For 6 crystals that contain nitrogen, we calculated density, mean nearest-neighbour distance and formation energy with r2SCAN as implemented in the unnamed plane-wave code, and the results are collected below.

| crystal | structure | density (g/cm³) | mean nearest-neighbour distance (Å) | formation energy (eV/atom) |
|---|---|---|---|---|
| Sc4InBN6 | P3m1 | 4.027 | 1.974 | −1.2068 |
| AlB3N4 | P-43m | 3.437 | 1.638 | −1.0856 |
| TaNbCN | P-6m2 | 11.162 | 2.225 | −0.8243 |
| Cr2W3MoN6 | R3 | 12.234 | 2.111 | −0.3557 |
| Ga4InAs4N | R3m | 5.541 | 2.316 | −0.3407 |
| AlIn3P2N2 | Ima2 | 5.059 | 2.156 | −0.2747 |

The mean nearest-neighbour distance and the formation energy move in the same direction for most of these crystals, with a larger mean nearest-neighbour distance generally meaning a higher formation energy. The tendency does not hold for Sc4InBN6 and AlB3N4. The mean nearest-neighbour distance is 1.974 Å for Sc4InBN6 and 1.638 Å for AlB3N4, while the formation energy is −1.2068 eV/atom and −1.0856 eV/atom respectively, so the formation energy of Sc4InBN6 is lower.